## Table: outward shift of the neighbours and defect formation energy of point defects in crystals that contain nitrogen

Here are outward shift of the neighbours and defect formation energy for 13 point defects in crystals that contain nitrogen. None of these are measured. They were calculated with PBEsol in the unnamed plane-wave code.

| crystal | crystal structure | defect | mean outward shift of neighbours (Å) | defect formation energy (eV) |
|---|---|---|---|---|
| CsCN | Amm2 | C-on-N antisite, cell of 36 atoms | 0.11 | 4.814 |
| HfTiCN | R-3m | N-on-C antisite, cell of 32 atoms | 0.01 | -2.050 |
| Ga3AlN4 | Cm | N vacancy (site 3 of 4), cell of 31 atoms | -0.06 | 4.063 |
| Zr4Hf4C3N5 | Cm | C vacancy (next to 3 Hf and 3 Zr), cell of 31 atoms | 0.07 | 1.516 |
| Ti4NbN5 | R-3m | Ti-on-Nb antisite, cell of 40 atoms | -0.05 | -1.419 |
| Zr2HfTi3N6 | Cm | Zr vacancy (site 2 of 2), cell of 35 atoms | 0.03 | 3.031 |
| AlGa2N3 | Imm2 | Ga vacancy, cell of 29 atoms | 0.18 | 7.606 |
| NbVN2 | P-6 | Nb vacancy (site 1 of 3), cell of 35 atoms | 0.10 | 2.873 |
| TaNb2N3 | P-6m2 | Ta vacancy, cell of 23 atoms | 0.09 | 4.070 |
| ScAl2GaN4 | Pm | N vacancy (next to 1 Al, 2 Ga and 1 Sc), cell of 31 atoms | -0.07 | 3.451 |
| Ti6NO2 | P-31m | O vacancy, cell of 26 atoms | 0.03 | 5.666 |
| AlN | wurtzite | Al vacancy, cell of 47 atoms | 0.19 | 9.623 |
| Y3Sc4N7 | C2/m | Y vacancy (site 2 of 2), cell of 41 atoms | 0.16 | 8.564 |

The Al vacancy in AlN has the largest outward shift of the neighbours, at 0.19 Å. The N vacancy in ScAl2GaN4 has the smallest, at -0.07 Å. Crystals with a higher defect formation energy mostly have a larger outward shift of the neighbours as well. Compare the N vacancy in Ga3AlN4 with the C vacancy in Zr4Hf4C3N5. The N vacancy in Ga3AlN4 has the higher defect formation energy: 4.063 eV against 1.516 eV. Its outward shift of the neighbours is smaller, though: -0.06 Å against 0.07 Å. Split the table in two. The 4 crystals that contain titanium have a mean outward shift of the neighbours of 0.00 Å. The rest have a mean of 0.09 Å.

The defect energies assume neutral defects. The reference for exchanged atoms is the pure elements.